We calculated the work function and density of states near the Fermi level of 11 films with (100) faces with WC, using Quantum ESPRESSO 7.5. The results are collected in the table. Structure relaxation had been done in advance, with PBE.

| crystal | crystal structure | film | work function (eV) | DOS within 0.2 eV of the Fermi level (states/eV per atom) |
|---|---|---|---|---|
| Zr2Zn(100) | – | 8 Å, Zn at the surface | 3.537 | 1.18 |
| Zr10Zn3Au2(100) | – | 8 Å, Au at the surface | 3.694 | 1.16 |
| WMo6(100) | C2/m | 9.0 Å | 4.069 | 0.82 |
| HfCoNiSi2(100) | I-4m2 | 7.5 Å | 4.517 | 0.77 |
| Zr2TiNbSi4(100) | – | 8 Å, Nb at the surface | 3.920 | 0.66 |
| TiPtSi2(100) | Pmn2_1 | 7.1 Å | 3.848 | 0.62 |
| ZrTiSi2(100) | – | 8 Å, Ti at the surface | 3.756 | 0.58 |
| Zr2TiNiSi4(100) | – | 8 Å, Ni at the surface | 4.099 | 0.55 |
| TaVSe4(100) | Cmmm | 8.7 Å | 5.251 | 0.51 |
| Cu2Sb(100) | P4/nmm | 10.1 Å | 4.611 | 0.31 |
| WO2(100) | rutile | 15.0 Å | 5.926 | 0.25 |

There was a general trend in the table for the density of states near the Fermi level to be lower when the work function was larger. WMo6(100) and ZrTiSi2(100) went against the tendency. The work function was larger for WMo6(100) (4.069 eV) than for ZrTiSi2(100) (3.756 eV), while the density of states near the Fermi level of WMo6(100) (0.82 states/eV per atom) was higher than that of ZrTiSi2(100) (0.58 states/eV per atom).

Of the crystals in the table, WO2(100) had the largest work function (5.926 eV) and Zr2Zn(100) the smallest work function (3.537 eV). Although their work functions were close, 3.694 eV for Zr10Zn3Au2(100) and 3.756 eV for ZrTiSi2(100), the density of states near the Fermi level differed clearly: 1.16 states/eV per atom against 0.58 states/eV per atom. Taking only the 5 crystals that contain zirconium gave a mean work function of 3.801 eV. The other crystals averaged 4.704 eV.